Point defects in crystals that contain germanium: maximum shift of a host atom and density of states near the Fermi level

The table below lists the maximum shift of a host atom and density of states near the Fermi level of 10 point defects in crystals that contain germanium, as calculated with GFN1-xTB in tblite.

<table>
<tr><th>crystal</th><th>crystal structure</th><th>defect</th><th>max. shift of a host atom (Å)</th><th>DOS within 0.4 eV of the Fermi level (states/eV per atom)</th></tr>
<tr><td>SiGe4C5</td><td>Cm</td><td>Ge interstitial, cell of 31 atoms</td><td>2.0</td><td>0.043</td></tr>
<tr><td>Ge</td><td>I4_1/amd</td><td>F interstitial, +1% biaxial strain in the (001) plane, cell of 33 atoms</td><td>0.1</td><td>0.122</td></tr>
<tr><td>Si4Ge3C</td><td>P-43m</td><td>Si-on-Ge antisite, cell of 32 atoms</td><td>0.0</td><td>0.165</td></tr>
<tr><td>Si6Ge5C</td><td>P3m1</td><td>C interstitial, cell of 37 atoms</td><td>0.4</td><td>0.172</td></tr>
<tr><td>Si3Ge3SnC</td><td>P3m1</td><td>C-on-Si antisite (site 1 of 3), cell of 32 atoms</td><td>0.3</td><td>0.184</td></tr>
<tr><td>Si4Ge3SnC2</td><td>Cm</td><td>Si vacancy (site 3 of 4), cell of 29 atoms</td><td>0.5</td><td>0.267</td></tr>
<tr><td>Si3Ge6Sn</td><td>R3m</td><td>Ge vacancy (site 4 of 6), cell of 29 atoms</td><td>0.2</td><td>0.280</td></tr>
<tr><td>Si3Ge4Sn</td><td>R3m</td><td>Sn vacancy, cell of 31 atoms</td><td>0.5</td><td>0.285</td></tr>
<tr><td>Ge5C</td><td>C2/m</td><td>Ge vacancy (site 4 of 5), cell of 23 atoms</td><td>0.6</td><td>0.287</td></tr>
<tr><td>Ge9Sn</td><td>R3m</td><td>Ge vacancy (site 5 of 9), cell of 29 atoms</td><td>0.1</td><td>0.301</td></tr>
</table>

The maximum shift of a host atom is largest for the Ge interstitial in SiGe4C5, at 2.0 Å, and smallest for the Si-on-Ge antisite in Si4Ge3C, at 0.0 Å. In this table, the density of states near the Fermi level and the maximum shift of a host atom show no clear relation.